# Calculated maximum shift of a host atom and defect formation energy of point defects in crystals that contain vanadium

For 10 point defects in crystals that contain vanadium, the maximum shift of a host atom and defect formation energy were calculated with UPET at the PET-OMat-S level and are given in the table.

| crystal | crystal structure | defect | max. shift of a host atom (Å) | defect formation energy (eV) |
|---|---|---|---|---|
| TaV2 | cubic Laves | V vacancy, cell of 23 atoms | 0.154 | 2.63 |
| TaNbVC3 | C2/m | Nb-on-Ta antisite, cell of 24 atoms | 0.020 | 0.27 |
| VCu3S4 | I-42m | V vacancy, cell of 31 atoms | 0.135 | 4.74 |
| Nb2VN3 | P-6m2 | V vacancy, cell of 23 atoms | 0.104 | 3.84 |
| VMoN2 | P-3m1 | H interstitial, cell of 37 atoms | 0.062 | 1.97 |
| V6HgGe | Pm-3 | Ge-on-Hg antisite, cell of 32 atoms | 0.072 | -2.31 |
| V3Si | Pm-3n | V vacancy, cell of 31 atoms | 0.112 | 1.77 |
| VSi2 | P6_422 | V vacancy, cell of 26 atoms | 0.105 | 2.04 |
| Ta2V3Mn | R-3m | Mn-on-Ta antisite, cell of 24 atoms | 0.024 | 1.33 |
| VMnB4 | Pmmm | Mn vacancy, cell of 23 atoms | 0.042 | 1.33 |

The maximum shift of a host atom and the defect formation energy tend to increase together: crystals with a larger maximum shift of a host atom mostly have a higher defect formation energy. One exception is the Ge-on-Hg antisite in V6HgGe. Its maximum shift of a host atom is larger than that of the Mn-on-Ta antisite in Ta2V3Mn (0.072 Å against 0.024 Å), but its defect formation energy, -2.31 eV, is lower than that of the Mn-on-Ta antisite in Ta2V3Mn, 1.33 eV. The V vacancy in VCu3S4 has the highest defect formation energy (4.74 eV) and the Ge-on-Hg antisite in V6HgGe the lowest (-2.31 eV). The energies listed are for neutral defects, where atoms are exchanged with the pure elements.